# Crystals of space group P6/mmm compared by density and volume per atom

The table lists density and volume per atom for 10 crystals of space group P6/mmm, calculated with rev-vdW-DF2 in VASP 6.6.1. The mean atomic mass is fixed by the chemical formula rather than computed.

```json
[
  {"crystal": "WSe3", "density (g/cm³)": 5.4, "volume per atom (Å³)": 32.3, "mean atomic mass (u)": 105},
  {"crystal": "InNi", "density (g/cm³)": 8.3, "volume per atom (Å³)": 17.3, "mean atomic mass (u)": 87},
  {"crystal": "HfSi2", "density (g/cm³)": 8.0, "volume per atom (Å³)": 16.3, "mean atomic mass (u)": 78},
  {"crystal": "WS3", "density (g/cm³)": 4.2, "volume per atom (Å³)": 27.7, "mean atomic mass (u)": 70},
  {"crystal": "CaZrCo10", "density (g/cm³)": 7.7, "volume per atom (Å³)": 13.0, "mean atomic mass (u)": 60},
  {"crystal": "CaMnCo10", "density (g/cm³)": 7.4, "volume per atom (Å³)": 12.8, "mean atomic mass (u)": 57},
  {"crystal": "ZrB2", "density (g/cm³)": 6.1, "volume per atom (Å³)": 10.2, "mean atomic mass (u)": 38},
  {"crystal": "YB2", "density (g/cm³)": 5.1, "volume per atom (Å³)": 12.0, "mean atomic mass (u)": 37},
  {"crystal": "InP2N3", "density (g/cm³)": 4.6, "volume per atom (Å³)": 13.1, "mean atomic mass (u)": 36},
  {"crystal": "LiC12", "density (g/cm³)": 2.3, "volume per atom (Å³)": 8.5, "mean atomic mass (u)": 12}
]
```

The volume per atom ranges from 8.5 Å³ for LiC12 up to 32.3 Å³ for WSe3. There is a tendency for the mean atomic mass to be higher in crystals whose volume per atom is larger. Compare InP2N3 with CaMnCo10. With 13.1 Å³, InP2N3 has a larger volume per atom than CaMnCo10 (12.8 Å³), and still its mean atomic mass of 36 u is lower than that of CaMnCo10, which is 57 u.